Crystals of two elements, density and mean nearest-neighbour distance

Below are 9 crystals of two elements with their density and mean nearest-neighbour distance. I computed every value in VASP 6.6.1 at the PBEsol level.

```
crystal              density (g/cm³)  mean nearest-neighbour distance (Å)
BiSe (rock salt)               8.579                               3.0318
SbSe (NiAs type)               6.787                               2.9670
Au3Pb (Pmmn)                  16.197                               2.8501
Sb2Se3 (R-3m)                  6.481                               2.8448
CaRh2 (cubic Laves)            7.915                               2.7837
GaRu2 (P6/mmm)                10.721                               2.5322
GaRu2 (P6_3/mmc)              10.971                               2.5113
Si9C (Cm)                      2.485                               2.1749
Ta6C5 (C2/m)                  14.628                               2.1465
```

The density ranges from 2.485 g/cm³ for Si9C up to 16.197 g/cm³ for Au3Pb. The density and the mean nearest-neighbour distance appear unrelated in this set of crystals.